### Computed formation energy and bulk modulus for crystals that contain selenium

This table brings together 15 crystals that contain selenium and reports their formation energy and bulk modulus, which we compute with LDA in SIESTA 5.4.2.

| crystal | formation energy (eV/atom) | bulk modulus (GPa) |
|---|---|---|
| CdGeSe (P3m1) | -0.076 | 60.15 |
| InAgSe2 (R-3m) | -0.332 | 80.68 |
| Zn2TeSe (R3m) | -0.369 | 61.14 |
| Ga2TeSe (P-6m2) | -0.407 | 32.20 |
| MoTeSe (R3m) | -0.446 | 55.28 |
| Pb2TeSe (P4/mmm) | -0.456 | 53.53 |
| GaInSe2 (P6_3mc) | -0.505 | 37.56 |
| GaInSe2 (R3m) | -0.514 | 33.97 |
| Cd2Sn2Se3S (R3m) | -0.518 | 70.16 |
| Cd4TeSeS2 (I-42m) | -0.531 | 60.22 |
| AlCd2AgSe4 (I-42m) | -0.538 | 63.59 |
| TaSnSe4 (P2/m) | -0.547 | 45.17 |
| In2SeS (C2/m) | -0.592 | 42.87 |
| HfPtSe3S (Pm) | -0.875 | 51.00 |
| CaMg3Se4 (Pm-3m) | -1.519 | 64.12 |

The bulk modulus varies from crystal to crystal without any evident link to the formation energy. The 3 crystals that contain gallium have a mean bulk modulus of 34.58 GPa, the others one of 58.99 GPa. GaInSe2 (R3m) and Cd2Sn2Se3S have nearly the same formation energy, -0.514 eV/atom and -0.518 eV/atom, but their bulk modulus differs clearly: 33.97 GPa against 70.16 GPa. Ga2TeSe has the lowest bulk modulus of the set and InAgSe2 the highest, with 32.20 GPa and 80.68 GPa.